The following data cover 18 crystals of space group P-6m2 that contain oxygen. For each, the table gives the band gap, volume per atom and effective electron mass, calculated with PBEsol in VASP.

| crystal | band gap (eV) | volume per atom (Å³) | electron mass (mₑ) |
|---|---|---|---|
| LiAl2AgO4 | 2.05 | 10.369 | 0.53 |
| Sc2ZnSiO6 | 0.61 | 10.914 | 0.53 |
| ScGaCu2O4 | 0.94 | 11.792 | 0.57 |
| ScGaIn2O6 | 1.83 | 12.190 | 0.24 |
| SrTi2PbO6 | 1.62 | 13.222 | 0.78 |
| ScAlBi2O6 | 1.15 | 13.673 | 0.29 |
| CaZnO2 | 0.76 | 13.793 | 0.20 |
| KCdCO3F | 1.87 | 13.954 | 0.41 |
| GaTlBi2O6 | 1.19 | 14.828 | 3.29 |
| SrSn2PbO6 | 2.46 | 15.015 | 0.54 |
| SrCaO2 | 3.00 | 15.085 | 0.74 |
| KSrCO3F | 4.16 | 15.935 | 0.61 |
| Y2AgAuO4 | 2.42 | 16.149 | 0.75 |
| KSrSiO3F | 2.92 | 18.064 | 0.57 |
| SiGeO4 | 4.17 | 18.905 | 0.52 |
| KSrGeO3F | 2.73 | 18.957 | 0.51 |
| Cs6CuAuO2 | 1.49 | 36.625 | 0.49 |
| Cs6CuAgO2 | 1.51 | 37.928 | 0.56 |

The effective electron mass does not follow the band gap in any clear way across the crystals listed.